The table below lists the transverse speed of sound, maximum zone-centre phonon frequency without LO shift and lattice parameter a of 10 crystals of space group Im-3m, as they were calculated with PET-MAD-S 1.6 in UPET 0.3.1.

```
crystal,transverse speed of sound (km/s),"max. phonon at Γ, no LO shift (cm⁻¹)",a (Å)
Cs3RbI4,1.360,74.32,9.1242
Cs3RbBr4,1.514,90.78,8.5733
Cs3RbCl4,1.819,127.89,8.2017
NbV3Rh12,3.498,250.03,7.5947
TiV3Rh12,3.515,255.47,7.5675
Ta7Nb,1.429,171.58,6.6241
Nb3W5,2.338,223.31,6.4418
Ta3W5,2.116,181.40,6.4302
Ti3W5,2.092,283.58,6.3469
V3W5,2.510,270.67,6.2130
```

The transverse speed of sound and the maximum zone-centre phonon frequency without LO shift went largely together: a higher transverse speed of sound usually came with a higher maximum zone-centre phonon frequency without LO shift. One exception was NbV3Rh12: its transverse speed of sound was higher than that of Ti3W5 (3.498 km/s against 2.092 km/s), yet its maximum zone-centre phonon frequency without LO shift, 250.03 cm⁻¹, was lower than the 283.58 cm⁻¹ of Ti3W5.